For 6 crystals of space group P2_1, we calculated the band gap, lattice parameter c and density with rSCAN in VASP, and the results are gathered in the table below.

\begin{tabular}{lrrr}
\hline
crystal & band gap (eV) & c (Å) & density (g/cm³) \\
\hline
IrMoGe2 & 0.000 & 5.09 & 11.8 \\
SiGeO4 & 5.194 & 5.10 & 3.0 \\
SiCO4 & 7.302 & 4.47 & 2.7 \\
RuMoGe2 & 0.000 & 4.94 & 9.6 \\
SnSiO4 & 3.801 & 5.28 & 3.3 \\
FeCoSiGe & 0.000 & 4.53 & 7.8 \\
\hline
\end{tabular}

There is a general tendency for the band gap to be smaller in crystals whose density is higher. If we separate out the 3 crystals that contain oxygen, their band gap averages 5.432 eV. For the rest, the average is 0.000 eV.